# Crystals of space group R32: formation energy and volume per atom

MACE calculations with MACE-MPA-0 supplied the formation energy and volume per atom of the 12 crystals of space group R32 tabulated below.

<table>
<tr><th>crystal</th><th>formation energy (eV/atom)</th><th>volume per atom (Å³)</th></tr>
<tr><td>MgSnO3</td><td>-2.228</td><td>11.63</td></tr>
<tr><td>Sc2TiBiO6</td><td>-2.756</td><td>12.77</td></tr>
<tr><td>ScGa3B4O12</td><td>-2.473</td><td>9.64</td></tr>
<tr><td>LaGa3B4O12</td><td>-2.529</td><td>10.22</td></tr>
<tr><td>BaSnO3</td><td>-2.110</td><td>16.73</td></tr>
<tr><td>Y2ZrPbO6</td><td>-2.887</td><td>15.26</td></tr>
<tr><td>TaNbAg2O6</td><td>-2.037</td><td>12.56</td></tr>
<tr><td>YGa3B4O12</td><td>-2.528</td><td>9.90</td></tr>
<tr><td>KLiBi2O6</td><td>-1.238</td><td>14.20</td></tr>
<tr><td>TaMo2N3</td><td>-0.592</td><td>10.27</td></tr>
<tr><td>BaLaSn2O6</td><td>-2.401</td><td>14.77</td></tr>
<tr><td>Al3GaO6</td><td>-2.870</td><td>9.04</td></tr>
</table>

Of the crystals listed, BaSnO3 has the largest volume per atom, 16.73 Å³, and Al3GaO6 the smallest, 9.04 Å³. Across these crystals, volumes per atom and formation energies vary without evident connection. Down one group of the periodic table, with only one element changed, the volume per atom rises at each step: ScGa3B4O12 9.64 Å³, YGa3B4O12 9.90 Å³, LaGa3B4O12 10.22 Å³.

As with all calculations of this kind, the results do not show whether each crystal can be made, and some exist only on paper.